## The density of states near the Fermi level and distance to the site's neighbours of point defects in crystals that contain germanium

Each row of the table is one of 7 point defects in crystals that contain germanium, with its density of states near the Fermi level and distance to the site's neighbours as obtained from r2SCAN calculations in VASP 6.6.1.

| crystal | crystal structure | defect | DOS within 0.4 eV of the Fermi level (states/eV per atom) | mean distance to neighbours (Å) |
|---|---|---|---|---|
| Si2GeC | Cm | 8.33% Ga | 0.11 | 2.10 |
| Si3Ge4C | Pm | 25% Sb | 0.21 | 2.61 |
| Pd2Pt2Si3Ge | Pm | 8.33% Ga | 0.24 | 2.67 |
| MnAlGe | P4/nmm | 12.5% Si | 0.34 | 2.58 |
| SrPd2Ge2 | I4/mmm | Ba-doped, cell of 25 atoms | 0.52 | 3.47 |
| Ti4Si3Ge | Fmmm | Sb-doped, cell of 32 atoms | 0.58 | 2.88 |
| Nb3Ge | Pm-3n | 12.5% Ga | 1.05 | 2.89 |

Of the crystals in the table, Nb3Ge with 12.5% Ga has the highest density of states near the Fermi level, at 1.05 states/eV per atom, and Si2GeC with 8.33% Ga has the lowest, at 0.11 states/eV per atom. In this table, a larger distance to the site's neighbours mostly goes along with a higher density of states near the Fermi level. This does not hold for Si3Ge4C with 25% Sb and MnAlGe with 12.5% Si. Although Si3Ge4C with 25% Sb has the larger distance to the site's neighbours of the two (2.61 Å against 2.58 Å), its density of states near the Fermi level is lower, at 0.21 states/eV per atom against 0.34 states/eV per atom.